**Films with (110) faces and their electron affinity and band gap**

We ran MS2 calculations in VASP on 9 films with (110) faces, and what you see in the table are the resulting electron affinity and band gap. Just so it's clear, the relaxation of the structures was done earlier, with PBEsol.

| crystal | crystal structure | film | electron affinity (eV) | band gap (eV) |
|---|---|---|---|---|
| NaHO(110) | P2_1/m | 9.4 Å | 1.22 | 3.21 |
| BN(110) | zinc blende | 5.1 Å | 3.60 | 3.05 |
| Sc3AlInN5(110) | I4mm | 4.5 Å | 2.93 | 0.89 |
| Cu5Br2Cl3(110) | – | 9 Å, Br at the surface | 3.92 | 1.25 |
| SiS2(110) | I-42d | 11.4 Å | 4.18 | 2.78 |
| BC2N(110) | P222_1 | 10.2 Å | 4.95 | 0.65 |
| CuCl(110) | – | 9 Å, Cl at the surface | 3.94 | 1.28 |
| InCuSe2(110) | I-42d | 8.2 Å | 4.26 | 0.83 |
| AlAs(110) | zinc blende | 10.0 Å | 4.59 | 1.04 |

The band gap spans from 0.65 eV for BC2N(110) up to 3.21 eV for NaHO(110). If you sort by electron affinity, the band gap mostly goes down, so a larger electron affinity tends to come with a smaller band gap. If you compare SiS2(110) with Sc3AlInN5(110), it goes against the trend. SiS2(110) has the larger electron affinity (4.18 eV against 2.93 eV), and still its band gap (2.78 eV) is larger than that of Sc3AlInN5(110) (0.89 eV). If you look at SiS2(110) and InCuSe2(110), the electron affinity is close, 4.18 eV versus 4.26 eV, but the band gap is 2.78 eV versus 0.83 eV, which is a clear difference.